For each of 11 crystals of four elements, the transverse speed of sound, minimum optical phonon frequency and volume per atom given in the table were obtained from SevenNet-0 calculations carried out with SevenNet 0.13.0.

| crystal | transverse speed of sound (km/s) | min. optical phonon at Γ (cm⁻¹) | volume per atom (Å³) |
|---|---|---|---|
| Hf2Ti3TaN6 (Cm) | 3.2 | 73.40 | 10.6 |
| TiNbV2O8 (Immm) | 3.6 | -362.52 | 11.0 |
| Hf2TaWC4 (C2/m) | 2.8 | 67.98 | 11.6 |
| TiNb2Co8Mo (P3m1) | 2.3 | 59.05 | 12.5 |
| Sm2NbVO8 (I-4) | 2.5 | 95.76 | 13.2 |
| TiAlCoRu (F-43m) | 2.9 | 114.70 | 13.4 |
| SmYO2F2 (R3m) | 3.0 | 109.00 | 14.0 |
| Sc2Al2GaP5 (Imm2) | 2.5 | 46.09 | 22.9 |
| BaIn2AuGe (I4mm) | 1.0 | 32.17 | 27.0 |
| GaIn4As4P (Imm2) | 2.0 | 38.96 | 27.6 |
| HgSnTeSe (Ima2) | 0.8 | 15.39 | 30.0 |

Crystals with a higher transverse speed of sound tend to have a smaller volume per atom, although the trend is not without exceptions. An exception is SmYO2F2. Its transverse speed of sound (3.0 km/s) is higher than that of TiNb2Co8Mo (2.3 km/s), yet its volume per atom, 14.0 Å³, is larger than the 12.5 Å³ of TiNb2Co8Mo. A negative frequency in the phonon table should be read as an imaginary frequency. It signifies that the structure is unstable in this form.